**Calculated volume per atom and density of crystals that contain indium**

This exercise uses calculated data for 15 crystals that contain indium. The table gives volume per atom and density, obtained with PET-OMat-S+D3(BJ) in UPET. The calculations do not produce the mean atomic mass. That value is fixed by the composition of each crystal.

| crystal | volume per atom (Å³) | density (g/cm³) | mean atomic mass (u) |
|---|---|---|---|
| AlInTe2 (P-6m2) | 32.594 | 5.06 | 99.3 |
| In2Se3 (Cmc2_1) | 27.090 | 5.72 | 93.3 |
| AlIn3Se4 (P1) | 25.561 | 5.58 | 85.9 |
| Ga6In6Te5SeS6 (P31m) | 27.589 | 5.06 | 84.0 |
| GaInAs2 (Cm) | 25.662 | 5.41 | 83.6 |
| In4AsP3 (Amm2) | 26.304 | 4.95 | 78.4 |
| Lu2In3N5 (Immm) | 12.905 | 9.84 | 76.4 |
| InCuSeS (P1) | 22.551 | 5.33 | 72.3 |
| GaIn2P3 (Cmc2_1) | 23.604 | 4.60 | 65.4 |
| GaIn2BP4 (Pm) | 20.257 | 4.45 | 54.3 |
| AlIn2N3 (R3) | 13.775 | 6.00 | 49.8 |
| AlGaIn2N4 (Pc) | 13.123 | 6.05 | 47.8 |
| AlGa5In2N8 (Cm) | 12.335 | 6.04 | 44.8 |
| AlInAsN3 (P2_1) | 13.012 | 5.50 | 43.1 |
| InHO2 (Pmn2_1) | 10.220 | 6.00 | 37.0 |

The largest volume per atom in the table belongs to AlInTe2, at 32.594 Å³. The smallest belongs to InHO2, at 10.220 Å³. Compare any two crystals in the table. In most cases, the one with the larger volume per atom also has the higher mean atomic mass. GaIn2BP4 and Lu2In3N5 run against this tendency. Although GaIn2BP4 has the larger volume per atom (20.257 Å³, compared with 12.905 Å³ for Lu2In3N5), its mean atomic mass of 54.3 u is lower than the 76.4 u of Lu2In3N5. Next, compare In4AsP3 with AlIn3Se4. This comparison also goes against the tendency. The volume per atom is 26.304 Å³ for In4AsP3 and 25.561 Å³ for AlIn3Se4, so the volume per atom of In4AsP3 is larger. The mean atomic mass is 78.4 u for In4AsP3 and 85.9 u for AlIn3Se4. Thus the mean atomic mass of In4AsP3 is lower than that of AlIn3Se4. Consider only the 5 crystals that contain nitrogen. Their mean volume per atom comes to 13.030 Å³. The remaining crystals give a mean of 24.143 Å³. Two crystals can match in the volume per atom and still differ in the mean atomic mass. For Lu2In3N5 and AlGaIn2N4 the volumes per atom are 12.905 Å³ and 13.123 Å³. The mean atomic masses are 76.4 u and 47.8 u.